Calculated values of the mean nearest-neighbour distance and surface energy for 14 films that contain indium are summarized below. The calculations used PET-OMat-S+D3(BJ) as implemented in UPET 0.3.1.

```
crystal	crystal structure	film	mean nearest-neighbour distance (Å)	surface energy (J/m²)
In4SbAs3(11-20)	P3m1	6.7 Å	2.67	0.566
ScAl2InN4(11-20)	P3m1	6.6 Å	1.92	1.780
Al3InAs4(010)	Cm	8.2 Å	2.47	0.853
AlIn4As5(100)	I-4m2	4.3 Å	2.57	0.606
InBSbP(11-20)	P3m1	7.8 Å	2.16	0.734
InCuO2(10-10)	R-3m	4.8 Å	1.88	1.551
Al2InSb2As(010)	Cm	4.4 Å	2.54	0.607
AlInP2(100)	P-4m2	14.0 Å	2.42	0.955
Al2InN3(11-20)	P3m1	8.1 Å	1.89	1.931
In2CuAuO4(010)	C2/m	8.3 Å	1.99	1.126
In3SbP2(11-20)	P3m1	8.7 Å	2.60	0.601
GaInP2(100)	Pmn2_1	6.0 Å	2.40	0.918
Ga2In3Sb2As3(11-20)	R3m	4.3 Å	2.57	0.522
Sc4InN5(010)	Immm	4.6 Å	2.18	1.467
```

The surface energy ranges from 0.522 J/m² for Ga2In3Sb2As3(11-20) to 1.931 J/m² for Al2InN3(11-20). As a rule, though not without exceptions, the crystals with the higher surface energies show the smaller mean nearest-neighbour distances.

Compared with InBSbP(11-20), AlInP2(100) has a higher surface energy (0.955 J/m² versus 0.734 J/m²) but a mean nearest-neighbour distance that is larger (2.42 Å versus 2.16 Å), contrary to the general tendency. Averaged over the 3 crystals that contain nitrogen, the surface energy is 1.726 J/m². For the remaining crystals, the average is 0.822 J/m².